This data set contains 9 crystals of space group P6/mmm that contain silver. For each, GPAW with PBE provides the calculated lattice parameter a and density of states near the Fermi level.

| crystal | a (Å) | DOS within 0.2 eV of the Fermi level (states/eV per atom) |
|---|---|---|
| NaAlAg3 | 5.7054 | 0.27 |
| Ag2Hg | 4.8367 | 0.32 |
| Li2Ag | 4.5001 | 0.34 |
| ZrAg3B2 | 5.5835 | 0.37 |
| Ag2P | 4.7344 | 0.39 |
| Ag2Bi | 4.9399 | 0.41 |
| AgSn2 | 5.2708 | 0.45 |
| AgBi2 | 5.5563 | 0.45 |
| AgPb2 | 5.4926 | 0.52 |

NaAlAg3 has the largest lattice parameter a in the table, at 5.7054 Å, and Li2Ag has the smallest, at 4.5001 Å. In these data, the lattice parameter a does not follow the density of states near the Fermi level in any clear way.